The table lists the Debye temperature and formation energy of 11 crystals that contain niobium, all calculated with SevenNet-l3i5 in SevenNet 0.13.0.

| crystal | structure | elastic Debye temperature (K) | formation energy (eV/atom) |
|---|---|---|---|
| CaTaNb2O6 | Amm2 | 357.6 | -2.23 |
| Nb3Co3Si2Ge | P-6 | 423.8 | -0.59 |
| Nb6InPt | Pm-3 | 276.3 | -0.19 |
| LiNbS3 | R-3 | 266.3 | -0.98 |
| K6TaNbO16 | C2 | 263.6 | -1.41 |
| Nb2GeC | P3m1 | 254.3 | 0.02 |
| NbCu3SeS3 | R3m | 232.8 | -0.59 |
| ZrNbCN | P3m1 | 633.9 | -1.05 |
| Ta5NbFe7 | R3m | 332.2 | -0.24 |
| TaNb3N4 | P2_1/m | 477.8 | -0.94 |
| NbWSi3C5 | P3m1 | 453.8 | 0.02 |

On average, the formation energy is -1.21 eV/atom for the 4 crystals that contain tantalum and -0.48 eV/atom for the rest. The Debye temperature gives no clear indication of the formation energy here.